Density of states near the Fermi level, defect formation energy and outward shift of the neighbours of point defects in crystals that contain sulfur: calculated values

The table lists 9 point defects in crystals that contain sulfur together with their density of states near the Fermi level, defect formation energy and outward shift of the neighbours. All values were calculated with rVV10 in the unnamed plane-wave code.

```
crystal	crystal structure	defect	DOS within 0.4 eV of the Fermi level (states/eV per atom)	defect formation energy (eV)	mean outward shift of neighbours (Å)
TaWSe2S2	P3m1	W-on-Se antisite (next to 3 W), cell of 24 atoms	0.513	5.0	-0.1
TaS2	R3m	Ta vacancy (site 1 of 2), cell of 23 atoms	0.560	0.8	-0.1
Pt5Se8S2	Cm	S vacancy (site 2 of 2), cell of 29 atoms	0.285	1.8	0.0
TaSn2Se4S2	P3m1	Se-on-S antisite (next to 3 Sn), cell of 36 atoms	0.308	0.3	0.0
Hf3TaSe6S2	P2/m	Se-on-S antisite, cell of 36 atoms	0.319	0.6	0.0
MoSnSe2S2	P3m1	Se-on-Sn antisite (next to 6 Se), cell of 36 atoms	0.241	0.1	0.0
Zr3Te2S4	P3m1	S vacancy (site 2 of 4), cell of 35 atoms	0.377	4.1	0.1
NbMoS4	P-6m2	S-on-Nb antisite, +3% biaxial strain in the (0001) plane, cell of 24 atoms	0.218	4.5	0.1
WSnTeSeS2	P3m1	Te-on-Sn antisite, cell of 24 atoms	0.197	0.7	0.1
```

Of all the crystals, the Ta vacancy in TaS2 has the highest density of states near the Fermi level, with 0.560 states/eV per atom. At the other end stands the Te-on-Sn antisite in WSnTeSeS2, with 0.197 states/eV per atom. Next we compare the density of states near the Fermi level with the outward shift of the neighbours. Crystals with a higher density of states near the Fermi level mostly have a smaller outward shift of the neighbours. An exception to the trend: the S vacancy in Zr3Te2S4 has a higher density of states near the Fermi level than the Se-on-Sn antisite in MoSnSe2S2 (0.377 states/eV per atom against 0.241 states/eV per atom), but a larger outward shift of the neighbours (0.1 Å against 0.0 Å). Some crystals here contain tantalum, namely 4 of them. Their density of states near the Fermi level averages 0.425 states/eV per atom. The rest average 0.264 states/eV per atom. Every defect in this exercise is neutral. The defect energies are taken relative to the pure elements.